# Crystals with the bcc structure: lattice parameter a and density

Using VASP with PBE, we computed the lattice parameter a and density of 7 crystals with the bcc structure. The table gives the values.

```
crystal  a (Å)  density (g/cm³)
H         1.81              0.6
Be        2.50              1.9
F         2.71              3.2
Br        3.77              5.0
Gd        4.05              7.9
Ni        2.80              8.9
Ag        3.30              9.9
```

The highest density in the table was found for Ag, at 9.9 g/cm³. The lowest density was that of H, at 0.6 g/cm³. Crystals with a larger lattice parameter a mostly had a higher density as well, though not in every case. Comparing Br with Ni gave an exception. Br had a larger lattice parameter a, 3.77 Å against 2.80 Å, and still a density that was lower, 5.0 g/cm³ against 8.9 g/cm³. Densities calculated with PBE are usually slightly too low, because its volumes are slightly larger than measured.